### Crystals that contain nickel, calculated net spin moment per atom, density and degree of spin polarisation near the Fermi level

Logged here are 9 crystals that contain nickel with their net spin moment per atom, density and degree of spin polarisation near the Fermi level, computed at the WC level using Quantum ESPRESSO 7.5. No calculation was needed for the mean atomic mass, which is fixed by the formula.

```
crystal                net moment per atom (μB)  density (g/cm³)  degree of spin polarisation (%)  mean atomic mass (u)
NiPt (R-3m)                               0.492            16.12                             65.6                126.89
CoNiPtRu (Pmmm)                           0.731            13.76                              4.7                103.44
CoNiPdRu (Pmmm)                           0.919            10.83                             11.8                 81.28
CoNi (P4/mmm)                             1.203             9.35                             73.8                 58.81
MnNi2Sn (Heusler)                         1.012             9.03                             26.4                 72.76
MnNi3 (Cu3Au type)                        1.159             8.87                              7.9                 57.75
FeNi (P4/mmm)                             1.602             8.79                             38.1                 57.27
MnNiSb (half-Heusler)                     1.333             7.90                             96.5                 78.46
AlNi3 (Cu3Au type)                        0.177             7.72                             39.3                 50.77
```

Of the crystals listed, NiPt has the highest density, at 16.12 g/cm³, whilst AlNi3 has the lowest, at 7.72 g/cm³. There is a general tendency in the table for a higher density to go with a higher mean atomic mass, although it does not hold for every pair. Compare CoNi and MnNiSb. Although CoNi has the higher density (9.35 g/cm³, with 7.90 g/cm³ for MnNiSb), its mean atomic mass is lower, at 58.81 u against 78.46 u. The atoms of MnNiSb are heavier than those of CoNi but occupy 16.501 Å³ each against 10.442 Å³. The extra room is what makes MnNiSb the less dense crystal. Splitting the table, the 3 crystals that contain manganese average 8.60 g/cm³ in density, and the rest average 11.10 g/cm³.